## Computed maximum shift of a host atom, outward shift of the neighbours and defect formation energy for point defects in crystals that contain gallium

The table lists the maximum shift of a host atom, outward shift of the neighbours and defect formation energy of 13 point defects in crystals that contain gallium, calculated with PET-MAD-S 1.6 in UPET.

| crystal | crystal structure | defect | max. shift of a host atom (Å) | mean outward shift of neighbours (Å) | defect formation energy (eV) |
|---|---|---|---|---|---|
| Ga2PN | R3m | P-on-N antisite, cell of 28 atoms | 0.30 | 0.260 | -0.520 |
| Ga2InBi3 | P3m1 | Bi-on-Ga antisite (site 2 of 2), cell of 24 atoms | 0.27 | 0.253 | 0.666 |
| Ga3InAs2P2 | Pm | In-on-Ga antisite (site 2 of 6), cell of 32 atoms | 0.16 | 0.140 | 0.279 |
| AlGa5As6 | Cm | As-on-Ga antisite (site 2 of 5), cell of 24 atoms | 0.12 | 0.091 | 2.179 |
| Ga2InSb2As | P3m1 | As-on-Ga antisite (next to 4 Sb), cell of 24 atoms | 0.10 | 0.089 | 1.535 |
| Ga3Ru | P4_2/mnm | Ga vacancy (3-fold site), cell of 31 atoms | 0.23 | 0.076 | 1.732 |
| Al2GaAs3 | C2/m | As-on-Ga antisite, cell of 30 atoms | 0.05 | 0.015 | 0.459 |
| ThGa | Pnma | Th vacancy (site 2 of 2), cell of 31 atoms | 0.07 | -0.002 | 1.729 |
| GaP | R-3m | Ga vacancy, cell of 27 atoms | 0.48 | -0.009 | 2.035 |
| AlGa5As3P3 | Pm | P vacancy (site 1 of 3), cell of 23 atoms | 0.58 | -0.101 | 3.556 |
| AlGa4As5 | Cm | As vacancy (site 3 of 5), cell of 29 atoms | 0.52 | -0.145 | 3.638 |
| Ti5Ga4 | P6_3/mcm | Ga vacancy (8-fold site), cell of 35 atoms | 0.27 | -0.175 | 1.133 |
| Al3Ga4Sb7 | Cm | Sb vacancy (site 2 of 7), cell of 41 atoms | 1.36 | -0.665 | 3.598 |

Defect formation energy and outward shift of the neighbours are negatively correlated in this set: crystals whose defect formation energy is higher mostly have a smaller outward shift of the neighbours. Compared with the Ga vacancy in Ti5Ga4, the As-on-Ga antisite in AlGa5As6 combines a higher defect formation energy (2.179 eV versus 1.133 eV) with a larger outward shift of the neighbours (0.091 Å versus -0.175 Å), contrary to the tendency stated above. The 5 crystals that contain aluminium have a mean defect formation energy of 2.686 eV, compared with 1.074 eV for the others. A similar defect formation energy does not imply a similar outward shift of the neighbours: the As vacancy in AlGa4As5 and the Sb vacancy in Al3Ga4Sb7 agree closely in defect formation energy (3.638 eV and 3.598 eV), yet their outward shifts of the neighbours are -0.145 Å and -0.665 Å. No crystal in the table exceeds the defect formation energy of the As vacancy in AlGa4As5 (3.638 eV), and none falls below that of the P-on-N antisite in Ga2PN (-0.520 eV).

Defect energies are for neutral defects, with atoms exchanged with the pure elements.